### Maximum zone-centre phonon frequency without LO shift and volume per atom of crystals of three elements: calculated values

In the table that follows, 18 crystals of three elements are listed together with their maximum zone-centre phonon frequency without LO shift and volume per atom. These values were not measured but calculated, with MACE-MPA-0 in MACE.

```
crystal   structure  max. phonon at Γ, no LO shift (cm⁻¹)  volume per atom (Å³)
ScAlO3     P6_3/mmc                                714.49                  11.3
AlCuIr         Pmmm                                339.66                  16.5
Y2CO           R-3m                                511.03                  15.6
GdMn2Sb2      P-3m1                                170.71                  24.5
MgHfO3          R3m                                650.65                  14.1
HfVO4         P-4m2                                638.32                  10.5
ZrSiGe2        P3m1                                332.07                  24.2
Zn2PbSe3       Immm                                148.89                  22.9
Zr2SiPb      Pmn2_1                                318.29                  21.4
CeY2H9        P-3m1                               1152.20                   9.1
Co5NiSi3       Amm2                                445.95                  11.2
Zr2HfS6        Immm                                265.36                  20.4
ZrNbSi2          Pm                                385.33                  16.5
CoNi2Cu        P3m1                                272.92                  11.1
BaSrAs         Imm2                                127.91                  36.2
Hf2Pb3O7     I4/mmm                                687.83                  15.2
Hf4GeSn3      P-43m                                202.95                  32.7
Li4TiNb3      Im-3m                                473.10                  14.9
```

Where the volume per atom was larger, the maximum zone-centre phonon frequency without LO shift was mostly lower. This did not hold for Y2CO and CoNi2Cu. The volume per atom of Y2CO was larger (15.6 Å³ against 11.1 Å³), while its maximum zone-centre phonon frequency without LO shift was higher (511.03 cm⁻¹ against 272.92 cm⁻¹). Similarly, Hf2Pb3O7 showed a larger volume per atom than Co5NiSi3 (15.2 Å³ and 11.2 Å³, respectively) and nevertheless a maximum zone-centre phonon frequency without LO shift that was higher (687.83 cm⁻¹ and 445.95 cm⁻¹).